## Crystals that contain zirconium: band gap and maximum zone-centre phonon frequency without LO shift

For 10 crystals that contain zirconium, the band gap and maximum zone-centre phonon frequency without LO shift were calculated with PBE in VASP 6.6.1, and the results are collected in the table.

```
crystal            band gap (eV)  max. phonon at Γ, no LO shift (cm⁻¹)
ZrTiN (Cmmm)                 0.0                                567.24
ZrTiSn2O6 (R3m)              2.1                                758.13
Zr2N2O (P2_1/m)              1.0                                667.70
ZrGa (WC type)               0.0                                228.33
ZrTiO4 (P2_12_12)            2.7                                759.78
Zr2HfTiO8 (Immm)             2.5                                762.83
Zr2TiSnO8 (I-42m)            2.1                                699.94
Zr2HfSnO8 (P-4m2)            2.4                                644.28
Zr3GeO8 (C222)               3.6                                789.17
ZrAl2 (Fddd)                 0.0                                338.49
```

As a rule, the crystals with the larger band gap are also those whose maximum zone-centre phonon frequency without LO shift is higher. Zr2HfSnO8 and ZrTiSn2O6 go against this tendency. The band gap of Zr2HfSnO8 is larger (2.4 eV against 2.1 eV), while its maximum zone-centre phonon frequency without LO shift is lower: 644.28 cm⁻¹ against 758.13 cm⁻¹.

The maximum zone-centre phonon frequency without LO shift ranges from 228.33 cm⁻¹ for ZrGa to 789.17 cm⁻¹ for Zr3GeO8. Taking the 7 crystals that contain oxygen as a group, their mean maximum zone-centre phonon frequency without LO shift is 725.98 cm⁻¹. The remaining crystals average 378.02 cm⁻¹. PBE usually underestimates band gaps compared with measurements.